## Minimum direct gaps for a set of crystals that contain arsenic

In the table below, 10 crystals that contain arsenic are listed together with their minimum direct gaps, which were calculated with evGW0@PBEsol using VASP. All calculations were performed on structures previously relaxed with r2SCAN. The mean atomic mass is determined by the formula alone and does not come from the calculations.

```
crystal    structure  mean atomic mass (u)  minimum direct gap (eV)
Ga2InAs2P       Imm2                  72.5                      1.3
AlGa3As3P       Pmm2                  61.5                      1.9
Ga7As3P4         R3m                  59.8                      1.9
B3Sb2As         P3m1                  58.5                      1.8
AlGa2As2P       Imm2                  57.9                      2.3
GaAl3As4       P-43m                  56.3                      1.9
Ga2BAs2P        Imm2                  55.2                      1.3
B5SbAs4          R3m                  47.5                      2.5
B5As4P           R3m                  38.5                      3.3
B3AsP2          P3m1                  28.2                      3.6
```

The mean minimum direct gap is 1.8 eV among the 6 crystals that contain gallium and 2.8 eV among those that do not. Crystals with a higher mean atomic mass mostly have a smaller minimum direct gap. This does not hold for AlGa3As3P and Ga2BAs2P. The mean atomic mass of AlGa3As3P is higher (61.5 u against 55.2 u), but its minimum direct gap is larger (1.9 eV against 1.3 eV). Some of the crystals considered here exist only on paper, and calculations of this kind give no indication of whether all of them can be made.